The table lists the maximum atomic spin moment and density of states near the Fermi level of 14 crystals that contain manganese, all calculated with PW91 in FLEUR MaX-R8.1. Structure relaxation was done first, with PBEsol, and the values here build on those structures.

\begin{tabular}{lrrr}
\hline
crystal & structure & max. spin moment of an atom (μB) & DOS within 0.2 eV of the Fermi level (states/eV per atom) \\
\hline
MnFe3 & P4/mmm & 2.3 & 1.0 \\
MnAuSb & P4/nmm & 3.5 & 0.5 \\
MnFeCo & Fmm2 & 2.2 & 1.5 \\
MnFeGe & P6\_3/mmc & 2.3 & 0.8 \\
ZrMn2 & cubic Laves & 0.8 & 1.1 \\
MnCoNi3Pt3 & P4mm & 3.3 & 1.2 \\
MgMnBi & half-Heusler & 3.6 & 0.9 \\
MnFeNi3Pt3 & P4mm & 3.4 & 0.8 \\
TiMnSi2 & Pmn2\_1 & 1.0 & 0.5 \\
Mn3GaCo3Ge & P4mm & 2.2 & 0.8 \\
Mn3Ni2Pt3 & P4mm & 3.1 & 1.0 \\
Mn2GaNiN & P4/mmm & 1.5 & 0.6 \\
MnFeNi5Pd & P4/mmm & 3.2 & 0.7 \\
MnCu3 & Cmmm & 3.3 & 0.5 \\
\hline
\end{tabular}

There is no clear pattern between density of states near the Fermi level and maximum atomic spin moment across these crystals. Averaged over the 3 crystals that contain platinum, the maximum atomic spin moment is 3.3 μB, against 2.4 μB for the rest.